Below are calculated values of the effective electron mass and band gap for 6 crystals with the cubic perovskite structure, obtained with PBE in GPAW 26.7.0. The geometries used here come from earlier relaxations with PBEsol. The column of mean atomic masses is derived from the formulas, not from the calculations.

```
crystal	mean atomic mass (u)	electron mass (mₑ)	band gap (eV)
YAlO3	32.8	0.5	2.9
CsCaF3	46.0	0.4	7.3
CsPbF3	79.4	0.4	2.7
CsCdF3	60.5	0.4	3.3
SnPbO3	74.8	0.3	1.5
MgSnO3	38.2	0.2	1.0
```

On the whole, crystals with a larger effective electron mass also tend to have a larger band gap, although the trend is not without exceptions. YAlO3 and CsCaF3 go against this tendency: with an effective electron mass of 0.5 mₑ, YAlO3 exceeds CsCaF3 (0.4 mₑ) in this respect, yet its band gap, 2.9 eV, is smaller than that of CsCaF3, 7.3 eV. Of all the crystals listed, YAlO3 has the largest effective electron mass (0.5 mₑ) and MgSnO3 the smallest (0.2 mₑ).